### Crystals of four elements: calculated maximum atomic spin moments

The table lists the maximum atomic spin moments of 9 crystals of four elements, which we calculate with LDA in CP2K. These calculations start from structures that we relax beforehand with rVV10. The formula alone gives the mean atomic mass, so this column is not a calculated result. These calculations leave open whether every crystal here can be made. Some of them exist only on paper.

```
crystal     structure  mean atomic mass (u)  max. spin moment of an atom (μB)
VGe2BiS5         P3m1                  62.8                              2.39
VGe2AsS5         P3m1                  47.9                              2.29
NiCuH4O4          P-1                  19.0                              1.54
Zr2MoSnTe8       P2/m                 118.2                              0.00
MnAlCl2O2        Pmm2                  30.8                              3.91
CoC2S2N2         C2/m                  25.0                              0.80
CrAlCl2O2        Pmm2                  30.3                              3.06
VGe2PS5          P3m1                  43.1                              2.10
VGe2SbS5         P3m1                  53.1                              2.36
```

The mean atomic mass does not follow the maximum atomic spin moment in any clear way in this set. With one element moving down its group, the maximum atomic spin moment rises each time, as the series VGe2PS5 2.10 μB, VGe2AsS5 2.29 μB, VGe2SbS5 2.36 μB, VGe2BiS5 2.39 μB shows.